## Calculated mean nearest-neighbour distance and surface energy of films that contain gallium

The following table summarises the mean nearest-neighbour distance and surface energy obtained so far for 16 films that contain gallium. Every value comes from a calculation with SevenNet-0+D3(BJ), run in SevenNet.

```json
[
  {"crystal": "AlGa2N3(11-20)", "crystal structure": "P3m1", "film": "4.7 Å", "mean nearest-neighbour distance (Å)": 1.849, "surface energy (J/m²)": 2.209},
  {"crystal": "TaGaO4(010)", "crystal structure": "P2/c", "film": "16.7 Å", "mean nearest-neighbour distance (Å)": 1.922, "surface energy (J/m²)": 1.532},
  {"crystal": "Sc2GaN3(010)", "crystal structure": "Immm", "film": "4.5 Å", "mean nearest-neighbour distance (Å)": 2.119, "surface energy (J/m²)": 1.419},
  {"crystal": "GaPO4(100)", "crystal structure": "I-4", "film": "9.9 Å", "mean nearest-neighbour distance (Å)": 1.593, "surface energy (J/m²)": 0.910},
  {"crystal": "Ga2CuAgO4(11-20)", "crystal structure": "P-6m2", "film": "6.0 Å", "mean nearest-neighbour distance (Å)": 1.903, "surface energy (J/m²)": 1.104},
  {"crystal": "AlGa4As5(11-20)", "crystal structure": "R3m", "film": "4.0 Å", "mean nearest-neighbour distance (Å)": 2.438, "surface energy (J/m²)": 0.670},
  {"crystal": "Al2Ga2InP5(100)", "crystal structure": "Imm2", "film": "7.8 Å", "mean nearest-neighbour distance (Å)": 2.354, "surface energy (J/m²)": 0.968},
  {"crystal": "GaInAsP(11-20)", "crystal structure": "P3m1", "film": "6.1 Å", "mean nearest-neighbour distance (Å)": 2.434, "surface energy (J/m²)": 0.668},
  {"crystal": "GaIn2As3(010)", "crystal structure": "Cc", "film": "6.3 Å", "mean nearest-neighbour distance (Å)": 2.506, "surface energy (J/m²)": 0.665},
  {"crystal": "GaCuSe2(110)", "crystal structure": "I-42d", "film": "4.0 Å", "mean nearest-neighbour distance (Å)": 2.361, "surface energy (J/m²)": 0.512},
  {"crystal": "AlGaInP3(010)", "crystal structure": "Cm", "film": "3.9 Å", "mean nearest-neighbour distance (Å)": 2.349, "surface energy (J/m²)": 0.811},
  {"crystal": "GaSb(110)", "crystal structure": "zinc blende", "film": "8.6 Å", "mean nearest-neighbour distance (Å)": 2.633, "surface energy (J/m²)": 0.581},
  {"crystal": "Ga2O3(0001)", "crystal structure": "R-3c", "film": "6.7 Å", "mean nearest-neighbour distance (Å)": 1.877, "surface energy (J/m²)": 1.113},
  {"crystal": "Ga2AsP(11-20)", "crystal structure": "R3m", "film": "9.7 Å", "mean nearest-neighbour distance (Å)": 2.364, "surface energy (J/m²)": 0.898},
  {"crystal": "GaIn4P5(11-20)", "crystal structure": "R3m", "film": "4.2 Å", "mean nearest-neighbour distance (Å)": 2.466, "surface energy (J/m²)": 0.692},
  {"crystal": "GaAlN2(110)", "crystal structure": "P4/mmm", "film": "6.2 Å", "mean nearest-neighbour distance (Å)": 2.031, "surface energy (J/m²)": 1.360}
]
```

Among these crystals, GaSb(110) has the largest mean nearest-neighbour distance, at 2.633 Å, while GaPO4(100) has the smallest, at 1.593 Å. On the whole, crystals with a larger mean nearest-neighbour distance tend to have a lower surface energy, although the trend is not without exceptions. This tendency does not hold everywhere. Sc2GaN3(010) has a larger mean nearest-neighbour distance than GaPO4(100) (2.119 Å against 1.593 Å), yet its surface energy of 1.419 J/m² is higher than the 0.910 J/m² of GaPO4(100). A further exception appears in the comparison of GaIn4P5(11-20) with GaCuSe2(110), where the larger mean nearest-neighbour distance belongs to GaIn4P5(11-20) (2.466 Å as opposed to 2.361 Å) even though the surface energy of GaIn4P5(11-20), 0.692 J/m², is higher than that of GaCuSe2(110), 0.512 J/m². The surface energy of AlGa2N3(11-20) and of Ga2O3(0001) differs clearly (2.209 J/m² and 1.113 J/m²) even though their mean nearest-neighbour distance is nearly identical (1.849 Å and 1.877 Å).